## Calculated density, band gap and volume per atom for crystals of space group I2_12_12_1

The table below lists the density, band gap and volume per atom of 10 crystals of space group I2_12_12_1, all calculated with LDA in GPAW. With LDA, the volumes usually come out slightly too small, and the densities correspondingly slightly too high. Calculations of this kind do not show whether all of these crystals can be made, and some of them exist only on paper.

| crystal | density (g/cm³) | band gap (eV) | volume per atom (Å³) |
|---|---|---|---|
| GaAuTeSe | 7.5 | 0.000 | 26.13 |
| AlGaSbAs | 4.9 | 0.701 | 25.04 |
| AlGaBiAs | 6.0 | 0.000 | 26.20 |
| ZnSiAsP | 4.3 | 0.956 | 19.47 |
| GeSeS | 4.3 | 1.272 | 23.58 |
| GaCuTeSe | 6.0 | 0.155 | 23.36 |
| LiGaSeS | 3.8 | 2.534 | 20.70 |
| InCuSeS | 5.6 | 0.000 | 21.64 |
| GaAgSeS | 5.5 | 0.541 | 21.95 |
| AlGaAsP | 4.0 | 1.341 | 21.17 |

The density and the band gap tend to run against each other. Where the density is higher, the band gap is mostly smaller. The tendency does not always hold. For GaCuTeSe the density is 6.0 g/cm³, for InCuSeS it is 5.6 g/cm³. The band gap of GaCuTeSe is 0.155 eV, which is larger than the 0.000 eV of InCuSeS.